## Crystals that contain gallium: minimum optical phonon frequency, maximum zone-centre phonon frequency without LO shift and elastic constant C12

Listed below are 7 crystals that contain gallium with their minimum optical phonon frequency, maximum zone-centre phonon frequency without LO shift and elastic constant C12, as obtained from PBEsol calculations in the unnamed plane-wave code. The mean atomic mass derives from the composition alone and was not part of the calculations.

| crystal | min. optical phonon at Γ (cm⁻¹) | max. phonon at Γ, no LO shift (cm⁻¹) | C12 (GPa) | mean atomic mass (u) |
|---|---|---|---|---|
| SrAlGaS4 (P4/nbm) | 58 | 478.72 | 21 | 44.7 |
| AlGa2In2As5 (I-4m2) | 46 | 358.36 | 26 | 77.1 |
| Al2GaInO6 (P-6m2) | -208 | 866.99 | 263 | 33.5 |
| Ga2In5As7 (R3m) | 25 | 249.67 | 38 | 88.4 |
| GaAuSiSe4 (I-4) | 33 | 404.85 | 22 | 87.2 |
| AlGa3InSb5 (R3m) | 29 | 315.27 | 32 | 96.0 |
| GaInSbAs (R3m) | 42 | 239.70 | 35 | 95.3 |

Across the table, the elastic constant C12 ranges from 21 GPa for SrAlGaS4 to 263 GPa for Al2GaInO6. A higher elastic constant C12 mostly goes with a lower minimum optical phonon frequency in this set. The tendency does not hold in every case. Compare AlGa2In2As5 and GaAuSiSe4: the former has the higher elastic constant C12 (26 GPa against 22 GPa), but its minimum optical phonon frequency is higher (46 cm⁻¹ against 33 cm⁻¹).

Negative entries in the phonon table denote imaginary frequencies. Their presence indicates that the structure is not stable in this form.